Listed below are 7 crystals that contain zinc together with their band gap and effective electron mass. These values were obtained from calculations with PBE performed in Quantum ESPRESSO 7.5.

```
crystal     structure  band gap (eV)  electron mass (mₑ)
Zn6HgTe7          R3m            0.4                0.05
ZnHgS2         P6_3mc            0.4                0.06
ZnCdTe2          Pmm2            0.7                0.06
Mg2Zn2TeS3       Pmm2            1.0                0.19
MgZn3O4         P-43m            1.3                0.21
Na2ZnSi2O6       Fdd2            3.9                0.47
Ca5ZnO6         P-6m2            2.4                0.50
```

In most cases, a larger band gap was accompanied by a larger effective electron mass. A comparison of Na2ZnSi2O6 and Ca5ZnO6 gave a contrary result: Na2ZnSi2O6 had a larger band gap (3.9 eV, against 2.4 eV for Ca5ZnO6), but its effective electron mass was smaller (0.47 mₑ, against 0.50 mₑ). Separating the 3 crystals that contain oxygen from the others gave a mean band gap of 2.5 eV for the former and 0.6 eV for the latter.